For 15 crystals that contain strontium, formation energy, Young's modulus and mean nearest-neighbour distance were computed at the SevenNet-l3i5 level using SevenNet and are summarized in the table. The mean atomic mass column is obtained from composition alone, not from the calculations.

<table>
<tr><th>crystal</th><th>structure</th><th>mean atomic mass (u)</th><th>formation energy (eV/atom)</th><th>Young's modulus (GPa)</th><th>mean nearest-neighbour distance (Å)</th></tr>
<tr><td>Sr2CaMgC4O12</td><td>Pm</td><td>24</td><td>-2.201</td><td>65.56</td><td>1.521</td></tr>
<tr><td>Sr2CaF6</td><td>Immm</td><td>37</td><td>-3.972</td><td>83.81</td><td>2.440</td></tr>
<tr><td>Sr2SiGeO6</td><td>P4/mmm</td><td>37</td><td>-2.440</td><td>285.94</td><td>2.015</td></tr>
<tr><td>Sr4ScNbO8</td><td>C2/m</td><td>44</td><td>-2.965</td><td>161.29</td><td>2.158</td></tr>
<tr><td>Sr4NbAsO8</td><td>C2/m</td><td>46</td><td>-2.470</td><td>123.85</td><td>2.160</td></tr>
<tr><td>BaSrHfTiO6</td><td>P4_2/mmc</td><td>55</td><td>-3.226</td><td>243.79</td><td>2.185</td></tr>
<tr><td>BaSrHfTiO6</td><td>P4/nmm</td><td>55</td><td>-3.227</td><td>246.95</td><td>2.177</td></tr>
<tr><td>BaSrCl2F2</td><td>Imma</td><td>56</td><td>-3.291</td><td>44.47</td><td>2.767</td></tr>
<tr><td>NaSr2AuO4</td><td>P4/mmm</td><td>57</td><td>-1.789</td><td>99.99</td><td>2.230</td></tr>
<tr><td>Sr3Cu2PbO6</td><td>P-1</td><td>58</td><td>-1.782</td><td>114.77</td><td>2.154</td></tr>
<tr><td>Ba2SrO3</td><td>P-3m1</td><td>68</td><td>-2.560</td><td>100.35</td><td>2.720</td></tr>
<tr><td>BaSrCuP2</td><td>Cmc2_1</td><td>70</td><td>-0.802</td><td>52.64</td><td>2.653</td></tr>
<tr><td>BaSrZnP2</td><td>Cmc2_1</td><td>70</td><td>-0.956</td><td>50.76</td><td>2.751</td></tr>
<tr><td>SrCaSn2Se6</td><td>Fm-3m</td><td>84</td><td>-0.608</td><td>42.10</td><td>2.858</td></tr>
<tr><td>BaSrIN</td><td>R3m</td><td>91</td><td>-1.122</td><td>43.87</td><td>2.931</td></tr>
</table>

The Young's modulus of Sr2SiGeO6, 285.94 GPa, is the maximum of the set. The minimum, 42.10 GPa, belongs to SrCaSn2Se6. In most cases the Young's modulus is lower where the mean nearest-neighbour distance is larger. BaSrHfTiO6 (P4_2/mmc) deviates from this trend: its mean nearest-neighbour distance (2.185 Å) exceeds that of Sr2CaMgC4O12 (1.521 Å), yet its Young's modulus (243.79 GPa) is higher than that of Sr2CaMgC4O12 (65.56 GPa). For Sr4NbAsO8 and BaSrHfTiO6 (P4_2/mmc), mean nearest-neighbour distance agrees closely (2.160 Å against 2.185 Å), but Young's modulus does not (123.85 GPa against 243.79 GPa). The Young's modulus averages 160.28 GPa over the 9 entries that contain oxygen and 52.94 GPa over all other entries.